## Calculated density of states near the Fermi level and lattice parameter a of crystals of space group P4/mmm that contain aluminium

For 11 crystals of space group P4/mmm that contain aluminium we calculated the density of states near the Fermi level and lattice parameter a with vdW-DF-C09 in SIESTA, and the results are in the table below. The mean atomic mass is simply derived from the formula, so it does not depend on the calculations.

```
crystal	DOS within 0.2 eV of the Fermi level (states/eV per atom)	mean atomic mass (u)	a (Å)
ZrAl	0.748	59	3.02
Al3Cu2Rh	0.351	52	3.03
Al3RhRu2	0.617	64	2.99
Al2Rh	0.418	52	4.26
Al2Pt	0.415	83	4.21
Al3RhIr2	0.242	95	3.00
Al3Ni2Rh	0.392	50	2.92
Al2Cu	0.306	39	4.12
TaAlRu2	0.230	103	3.10
BaAl2SnO6	0.287	41	3.83
Al2Ir	0.315	82	4.29
```

There is no clear pattern linking the density of states near the Fermi level to the lattice parameter a in this table. In terms of lattice parameter a, Al3Ni2Rh sits at the low end with 2.92 Å and Al2Ir at the high end with 4.29 Å.